**Computed band gaps for crystals that contain indium**

Using TASK in VASP 6.6.1, we calculated the band gaps of 12 crystals that contain indium, and the results are listed below. For the record, r2SCAN was used to relax the crystal structures before these values were calculated. For mean atomic mass, the formula is all that is needed, so this column is not a calculated property.

```
crystal      structure  band gap (eV)  mean atomic mass (u)
Sc3InN4         P4/mmm           1.19                 38.21
InBPN           Pmc2_1           0.00                 42.65
Al3InSbN3           Pm           0.00                 44.94
NbInO4            P2/c           4.32                 45.29
GaIn3S6             P1           2.51                 60.65
Ga3InAs2P2        P3m1           1.02                 66.97
AlGa2InAs4        P3m1           1.28                 72.62
AlInAs2            R3m           1.78                 72.91
MgInAsSe           R3m           1.67                 73.25
Ga3InSb2As2       P3m1           0.00                 89.67
AlGa4In3Sb8         Pm           0.18                101.53
Ga2InBi2P         P3m1           0.00                117.20
```

There is no obvious link between band gap and mean atomic mass among these crystals. Splitting the table, the 3 entries that contain antimony come out at a mean band gap of 0.06 eV, compared with 1.53 eV for the remainder.